### Films with (11-20) faces: net spin moment per atom, band gap and surface energy

We calculated the net spin moment per atom, band gap and surface energy of 11 films with (11-20) faces with r2SCAN, using VASP 6.6.1. The results are listed below.

| crystal | crystal structure | film | net moment per atom (μB) | band gap (eV) | surface energy (J/m²) |
|---|---|---|---|---|---|
| MnZnS2(11-20) | P3m1 | 5.8 Å | 1.25 | 1.53 | 0.546 |
| CrCuS2(11-20) | R3m | 6.9 Å | 0.75 | 0.17 | 0.754 |
| NaCrSe2(11-20) | R-3m | 5.5 Å | 0.75 | 0.00 | 0.798 |
| MnZn4Se5(11-20) | R3m | 4.1 Å | 0.50 | 2.03 | 0.355 |
| GdInN2(11-20) | R-3m | 3.5 Å | 1.75 | 0.49 | 1.476 |
| TiSbO3(11-20) | R3m | 5.6 Å | 0.20 | 0.49 | 0.139 |
| CsCrS2(11-20) | R-3m | 3.7 Å | 0.75 | 0.00 | 0.218 |
| CoPtO2(11-20) | R-3m | 8.4 Å | 0.15 | 0.00 | 1.735 |
| KCrS2(11-20) | R-3m | 7.2 Å | 0.75 | 0.55 | 0.645 |
| FePdTe2(11-20) | P-3m1 | 8.0 Å | 0.90 | 0.00 | 0.351 |
| NaCrS2(11-20) | R-3m | 8.8 Å | 0.75 | 0.45 | 0.970 |

In this table the band gap and the net spin moment per atom show no clear relation. Of all entries, GdInN2(11-20) has the largest net spin moment per atom (1.75 μB) and CoPtO2(11-20) the smallest net spin moment per atom (0.15 μB).